Set out below are the mean nearest-neighbour distance and surface energy of 8 films with (010) faces. Every value was calculated with SevenNet, using SevenNet-l3i5.

\begin{tabular}{lrrrr}
\hline
crystal & crystal structure & film & mean nearest-neighbour distance (Å) & surface energy (J/m²) \\
\hline
TiAl2(010) & Cmmm & 12.0 Å & 2.73 & 1.448 \\
Al2CuAg2(010) & Immm & 3.9 Å & 2.59 & 1.135 \\
Zr2HfCN2(010) & Imm2 & 6.9 Å & 2.26 & 1.467 \\
TaNbB2(010) & Amm2 & 9.8 Å & 2.13 & 3.499 \\
HfTiO4(010) & Pc & 9.4 Å & 1.90 & 0.885 \\
TiO2(010) & Pnma & 3.8 Å & 1.83 & 0.326 \\
MgBe3O4(010) & Cm & 5.7 Å & 1.62 & 0.779 \\
Na2LiN3O6(010) & Imm2 & 5.1 Å & 1.53 & 0.229 \\
\hline
\end{tabular}

The extremes of surface energy are found in TaNbB2(010) (3.499 J/m²) and Na2LiN3O6(010) (0.229 J/m²). There is a general tendency for the surface energy to be higher in those crystals whose mean nearest-neighbour distance is larger. The tendency does not hold for TiAl2(010) and TaNbB2(010). Although the mean nearest-neighbour distance of TiAl2(010) is larger (2.73 Å as against 2.13 Å), its surface energy of 1.448 J/m² is lower than the 3.499 J/m² of TaNbB2(010). Averaged over the 4 crystals that contain oxygen, the surface energy is 0.555 J/m², compared with 1.887 J/m² for the others.